## Table of crystals that contain caesium with computed band gaps on the k-point mesh

Here we have 14 crystals that contain caesium. Their band gaps on the k-point mesh were computed with r2SCAN, using VASP 6.6.1. For the structures, we relied on a prior relaxation with PBE+U. Zero stands for any gap under 0.1 eV. The mean atomic mass simply comes from the formula and is not an output of the calculations.

```
crystal,structure,mean atomic mass (u),gap on the k-point mesh (eV)
CsVF6,P4_2/mcm,37.2,3.4
CsCoNO4,Pna2_1,38.5,2.0
CsMn2F6,Fd-3m,39.6,0.0
Cs2CrGe3O9,P-1,45.3,0.5
CsRb2Ni2F7,I4/mmm,46.2,3.1
Cs2K2Co2O5,P2_1/c,49.3,0.7
Cs2RbCo2F7,Fmmm,50.2,1.9
Cs2MnI6O18,R-3,50.7,2.1
Cs3CoF6,I4/mmm,57.2,1.2
Cs2KCrO3,P2_13,57.8,1.0
Cs2RbVO3,P2_1/c,64.3,0.5
Cs3Rb5MnO6,Cc,65.1,0.6
Cs4Fe2O5,C2/c,65.8,2.4
Cs6Ni2O5,C2/m,76.5,1.3
```

For these crystals, the mean atomic mass does not follow the band gap on the k-point mesh in any consistent way.